Crystals of space group P-6 that contain nitrogen, calculated formation energy, Poisson's ratio and elastic constant C11

Below are formation energy, Poisson's ratio and elastic constant C11 of 8 crystals of space group P-6 that contain nitrogen. All values come from PET-MAD-S 1.6 calculations in UPET 0.3.1.

\begin{tabular}{lrrr}
\hline
crystal & formation energy (eV/atom) & Poisson's ratio & C11 (GPa) \\
\hline
ZrWN2 & -1.0747 & 0.272 & 450.36 \\
HfWN2 & -1.0670 & 0.262 & 457.88 \\
TaNbVN3 & -1.2082 & 0.249 & 463.01 \\
Ta5VN6 & -1.2595 & 0.249 & 468.81 \\
Ta2NbN3 & -1.2985 & 0.243 & 475.20 \\
NbVN2 & -1.2116 & 0.241 & 525.49 \\
TaNb2V3N6 & -1.2265 & 0.244 & 543.73 \\
Ta2NbV3N6 & -1.2473 & 0.242 & 551.28 \\
\hline
\end{tabular}

The elastic constant C11 ranges from 450.36 GPa for ZrWN2 to 551.28 GPa for Ta2NbV3N6. Where the elastic constant C11 is higher, the Poisson's ratio is mostly lower. An exception: the elastic constant C11 of TaNb2V3N6 is higher than that of Ta2NbN3 (543.73 GPa against 475.20 GPa), whereas its Poisson's ratio is higher (0.244 against 0.243).